The calculations used PBEsol in SIESTA 5.4.2 and cover 11 crystals of space group I4/mmm that contain carbon. For each, the table gives the lattice parameter a and density of states near the Fermi level.

| crystal | a (Å) | DOS within 0.2 eV of the Fermi level (states/eV per atom) |
|---|---|---|
| LaC2 | 3.885 | 0.3 |
| YC2 | 3.610 | 0.3 |
| LuNi2B2C | 3.421 | 0.5 |
| Sc2BC2 | 3.293 | 0.4 |
| Hf2TiC3 | 3.206 | 0.1 |
| Ta2NbC3 | 3.145 | 0.3 |
| HfTi2C3 | 3.135 | 0.1 |
| Ti2VC3 | 3.003 | 0.3 |
| Ti3CN2 | 2.998 | 0.3 |
| Cu2BC2 | 2.855 | 0.3 |
| Li2BC2 | 2.846 | 0.3 |

Across the table, the lattice parameter a spans from 2.846 Å for Li2BC2 up to 3.885 Å for LaC2. We find no clear link between the density of states near the Fermi level and the lattice parameter a in this set.